# Table of defect formation energy and maximum shift of a host atom for point defects in crystals that contain indium

Below are defect formation energy and maximum shift of a host atom of 10 point defects in crystals that contain indium. We calculated them with UPET at the PET-OMat-S level.

```
crystal,crystal structure,defect,defect formation energy (eV),max. shift of a host atom (Å)
Al4InSb5,R3m,"Al vacancy (site 4 of 4), cell of 29 atoms",1.693,2.125
AlInSbN,P3m1,"H interstitial, cell of 37 atoms",-0.235,0.552
AlGaIn2N4,Pm,"Al vacancy, cell of 31 atoms",8.990,0.394
In3SbPN,P3m1,"P vacancy, cell of 23 atoms",1.495,0.349
Ca3In2As4,Pnnm,"As vacancy (7-fold site), cell of 35 atoms",1.732,0.332
InAlN2,I-42d,"Al-on-In antisite, cell of 32 atoms",-2.437,0.199
InBi2SbTe6,–,"Te vacancy (site 5 of 6), sheet, cell of 19 atoms",1.129,0.183
Ga3InSb4,Amm2,"Ga interstitial, cell of 33 atoms",1.075,0.182
In4Sb3As,P-43m,"Sb-on-As antisite, cell of 32 atoms",0.156,0.148
GaInAsP,Pmm2,"Ga-on-As antisite (next to 4 Ga), cell of 24 atoms",1.899,0.039
```

- We see no clear pattern between defect formation energy and maximum shift of a host atom in this set.
- The defect formation energy ranges from -2.437 eV for the Al-on-In antisite in InAlN2 to 8.990 eV for the Al vacancy in AlGaIn2N4.
- 3 crystals in the table contain gallium. Their mean defect formation energy is 3.988 eV, compared with 0.505 eV for the remaining ones.

No charged defects are considered. Each energy is for atoms exchanged with the pure elements.